The table lists 10 point defects in crystals that contain aluminium. For each crystal it gives the maximum gap near the Fermi level, distance to the site's neighbours and change in volume per atom. All values were calculated with LDA in SIESTA.

```
crystal    crystal structure                      defect  max. gap near the Fermi level (eV)  mean distance to neighbours (Å)  change in volume (%)
ScAlGa2O6                 R3                     16.7% N                                3.01                           2.0219                   2.4
Al3InO6                   R3                     16.7% N                                2.61                           2.0020                   2.3
Ba2AlSbO6              Fm-3m  Zn-doped, cell of 40 atoms                                1.31                           2.0324                   1.9
Sc3Al2N5                Immm                       10% C                                0.25                           2.1324                   1.3
Al2InN3               Cmc2_1                     8.33% O                                1.64                           1.9913                   1.3
GaAlN2                 P-4m2                      25% Ge                                2.67                           1.9309                   1.2
AlIn5P6                   Pm  Cd-doped, cell of 24 atoms                                0.94                           2.5015                  −0.5
GaAlSb2                  R3m                      25% Zn                                0.32                           2.6005                  −0.6
Al3InAs4               P-43m   S-doped, cell of 32 atoms                                1.29                           2.4947                  −0.7
InAlSb2                 P3m1                    11.1% Zn                                0.53                           2.6088                  −1.4
```

The maximum gap near the Fermi level mostly falls as the distance to the site's neighbours grows. A few crystals may break this pattern. Compare ScAlGa2O6 with 16.7% N with Al2InN3 with 8.33% O. The distance to the site's neighbours is larger for ScAlGa2O6 with 16.7% N, at 2.0219 Å against 1.9913 Å. The maximum gap near the Fermi level of ScAlGa2O6 with 16.7% N, 3.01 eV, is nevertheless larger than that of Al2InN3 with 8.33% O, 1.64 eV.